## Point defects in crystals that contain cadmium and their maximum shift of a host atom and gap between filled and empty levels

We look at the maximum shift of a host atom and gap between filled and empty levels of 8 point defects in crystals that contain cadmium. The numbers are calculated, not measured. The method is PBE+D3(BJ), and the program is CP2K 2026.2.

| crystal | crystal structure | defect | max. shift of a host atom (Å) | gap between filled and empty levels (eV) |
|---|---|---|---|---|
| ZnCd2HgTe4 | I-4 | Hg-on-Cd antisite (site 1 of 2), cell of 40 atoms | 0.0 | 0.28 |
| Mg2ZnCdO4 | P4/mmm | Cd-on-Mg antisite, cell of 32 atoms | 0.1 | 0.08 |
| ZnCd3S4 | Cm | Li interstitial, cell of 33 atoms | 0.2 | 0.00 |
| Cd2P2O7 | C2/m | O vacancy (site 1 of 3), cell of 32 atoms | 0.3 | 2.54 |
| In2CdO4 | spinel | H interstitial, cell of 29 atoms | 0.4 | 0.00 |
| In2CdTe4 | I-4 | Cd interstitial, cell of 36 atoms | 0.4 | 0.00 |
| ZnCdSe2 | R3m | Se vacancy (next to 3 Cd and 1 Zn), +2% biaxial strain in the (0001) plane, cell of 27 atoms | 0.7 | 1.36 |
| Li2CdSiO4 | C2/m | O vacancy (5-fold site), −2.4% biaxial strain in the (001) plane, cell of 23 atoms | 0.8 | 1.29 |

Compare the maximum shift of a host atom with the gap between filled and empty levels. No clear pattern connects the two in this table.